The table lists the minimum direct gaps of 8 crystals of space group R-3m, calculated with G0W0@PBEsol in VASP. The geometries used here come from an earlier relaxation with PBE+D3(BJ). Unlike the other columns, the mean atomic mass is not calculated but taken from the formula.

```
crystal   minimum direct gap (eV)  mean atomic mass (u)
MgCl2                         8.1                  31.7
ZnCl2                         6.3                  45.4
MgBr2                         6.5                  61.4
Sb2S3                         0.4                  67.9
MgI2                          5.3                  92.7
Bi2S3                         0.9                 102.8
Sb2TeSe2                      0.3                 105.8
Bi2Te3                        0.5                 160.2
```

In general, the mean atomic mass is lower where the minimum direct gap is larger. An exception appears when Bi2S3 is compared with Sb2S3. With a minimum direct gap of 0.9 eV against 0.4 eV, Bi2S3 has the larger minimum direct gap, while its mean atomic mass (102.8 u) is higher than that of Sb2S3 (67.9 u). Of all entries, MgCl2 has the largest minimum direct gap (8.1 eV) and Sb2TeSe2 the smallest minimum direct gap (0.3 eV).